### Crystals of four elements: elastic constant C44 and maximum zone-centre phonon frequency without LO shift

For each of 12 crystals of four elements the table gives elastic constant C44 and maximum zone-centre phonon frequency without LO shift from MACE-MPA-0 calculations run in MACE.

\begin{tabular}{lrrr}
\hline
crystal & structure & C44 (GPa) & max. phonon at Γ, no LO shift (cm⁻¹) \\
\hline
Cs2NbSbO6 & P4/mmm & 90.5 & 585.6 \\
ZnCdHgS3 & P3m1 & 15.3 & 294.9 \\
In2BAsP2 & P3m1 & 15.7 & 612.4 \\
TiNbCN & P4/mmm & 139.1 & 530.7 \\
Zn4AlInO7 & P6\_3/mmc & 44.7 & 602.5 \\
Hf3MoC2N2 & P4mm & 122.9 & 554.2 \\
LuHf2TaO8 & I-4 & 21.9 & 783.1 \\
NbV5C3N3 & P3m1 & 94.5 & 600.5 \\
CoNi2PtMo4 & P4/mmm & 132.4 & 209.1 \\
Ba2MnCrO6 & P4/mmm & 79.9 & 541.7 \\
NiCu3Ag2Sn2 & R3m & 4.9 & 181.3 \\
ScRh6AsP3 & P-6 & 19.9 & 396.1 \\
\hline
\end{tabular}

The elastic constant C44 ranges from 4.9 GPa for NiCu3Ag2Sn2 to 139.1 GPa for TiNbCN. The table shows no clear relation between maximum zone-centre phonon frequency without LO shift and elastic constant C44.

In2BAsP2 and NbV5C3N3 have nearly the same maximum zone-centre phonon frequency without LO shift (612.4 cm⁻¹ and 600.5 cm⁻¹) but clearly different elastic constants C44 (15.7 GPa and 94.5 GPa). Crystals that contain carbon (3 in the table) average 118.8 GPa in elastic constant C44, while the others average 47.2 GPa. Some of these crystals exist only on paper, and calculations of this kind do not show which of them can be made.